Calculated surface energy, electron affinity, band gap and ionisation energy for films that contain copper

For this table I ran the unnamed code with PBE on 18 films that contain copper and took their surface energy, electron affinity, band gap and ionisation energy from the output.

```json
[
  {"crystal": "Cu2P2O7(110)", "crystal structure": "C2/m", "film": "5.2 Å", "surface energy (J/m²)": 0.3, "electron affinity (eV)": 6.692, "band gap (eV)": 0.3, "ionisation energy (eV)": 6.999},
  {"crystal": "Cu2GeS3(010)", "crystal structure": "Cc", "film": "17.0 Å", "surface energy (J/m²)": 0.4, "electron affinity (eV)": 4.722, "band gap (eV)": 0.3, "ionisation energy (eV)": 5.037},
  {"crystal": "CuInS2(11-20)", "crystal structure": "P6_3/mmc", "film": "5.9 Å", "surface energy (J/m²)": 0.3, "electron affinity (eV)": 4.478, "band gap (eV)": 1.1, "ionisation energy (eV)": 5.532},
  {"crystal": "GaCuO2(10-10)", "crystal structure": "P6_3/mmc", "film": "5.2 Å", "surface energy (J/m²)": 0.6, "electron affinity (eV)": 4.437, "band gap (eV)": 0.6, "ionisation energy (eV)": 5.068},
  {"crystal": "InCuO2(11-20)", "crystal structure": "R-3m", "film": "10.1 Å", "surface energy (J/m²)": 0.8, "electron affinity (eV)": 4.395, "band gap (eV)": 0.2, "ionisation energy (eV)": 4.600},
  {"crystal": "GaCuS2(100)", "crystal structure": "Pmn2_1", "film": "5.7 Å", "surface energy (J/m²)": 0.3, "electron affinity (eV)": 4.344, "band gap (eV)": 1.0, "ionisation energy (eV)": 5.339},
  {"crystal": "ZnCu2PbS4(100)", "crystal structure": "I-4", "film": "5.5 Å", "surface energy (J/m²)": 0.4, "electron affinity (eV)": 4.316, "band gap (eV)": 0.7, "ionisation energy (eV)": 4.969},
  {"crystal": "AlInCu2O4(11-20)", "crystal structure": "P-3m1", "film": "6.2 Å", "surface energy (J/m²)": 0.6, "electron affinity (eV)": 4.240, "band gap (eV)": 0.5, "ionisation energy (eV)": 4.724},
  {"crystal": "Cu2GeSe3(100)", "crystal structure": "Imm2", "film": "4.0 Å", "surface energy (J/m²)": 0.2, "electron affinity (eV)": 4.174, "band gap (eV)": 0.6, "ionisation energy (eV)": 4.787},
  {"crystal": "CuAsS(100)", "crystal structure": "Pnma", "film": "11.4 Å", "surface energy (J/m²)": 0.3, "electron affinity (eV)": 4.170, "band gap (eV)": 0.2, "ionisation energy (eV)": 4.393},
  {"crystal": "InCuSe2(110)", "crystal structure": "I-42d", "film": "4.1 Å", "surface energy (J/m²)": 0.3, "electron affinity (eV)": 4.078, "band gap (eV)": 1.2, "ionisation energy (eV)": 5.255},
  {"crystal": "AlGaCu2O4(11-20)", "crystal structure": "P-3m1", "film": "5.9 Å", "surface energy (J/m²)": 0.9, "electron affinity (eV)": 3.892, "band gap (eV)": 1.0, "ionisation energy (eV)": 4.859},
  {"crystal": "LaCuO2(10-10)", "crystal structure": "R-3m", "film": "6.7 Å", "surface energy (J/m²)": 1.1, "electron affinity (eV)": 3.880, "band gap (eV)": 0.2, "ionisation energy (eV)": 4.081},
  {"crystal": "In3Cu5O4(100)", "crystal structure": "P2", "film": "4.5 Å", "surface energy (J/m²)": 0.4, "electron affinity (eV)": 3.801, "band gap (eV)": 0.4, "ionisation energy (eV)": 4.248},
  {"crystal": "NaCuO2(010)", "crystal structure": "C2/m", "film": "6.9 Å", "surface energy (J/m²)": 1.6, "electron affinity (eV)": 3.706, "band gap (eV)": 0.4, "ionisation energy (eV)": 4.143},
  {"crystal": "LaInCu2O4(010)", "crystal structure": "C2/m", "film": "9.1 Å", "surface energy (J/m²)": 0.6, "electron affinity (eV)": 2.777, "band gap (eV)": 1.2, "ionisation energy (eV)": 3.980},
  {"crystal": "NaCuCl2(11-20)", "crystal structure": "P3m1", "film": "6.1 Å", "surface energy (J/m²)": 0.0, "electron affinity (eV)": 2.610, "band gap (eV)": 2.2, "ionisation energy (eV)": 4.816},
  {"crystal": "LiCuS(11-20)", "crystal structure": "P6_3/mmc", "film": "3.9 Å", "surface energy (J/m²)": 0.4, "electron affinity (eV)": 1.798, "band gap (eV)": 2.4, "ionisation energy (eV)": 4.164}
]
```

I get the largest electron affinity for Cu2P2O7(110) (6.692 eV) and the smallest electron affinity for LiCuS(11-20) (1.798 eV). I see a general trend: a larger electron affinity usually comes with a higher ionisation energy. One case that goes against this is InCuO2(11-20) and InCuSe2(110): InCuO2(11-20) has the larger electron affinity of the two (4.395 eV against 4.078 eV), yet its ionisation energy of 4.600 eV is lower than the 5.255 eV of InCuSe2(110).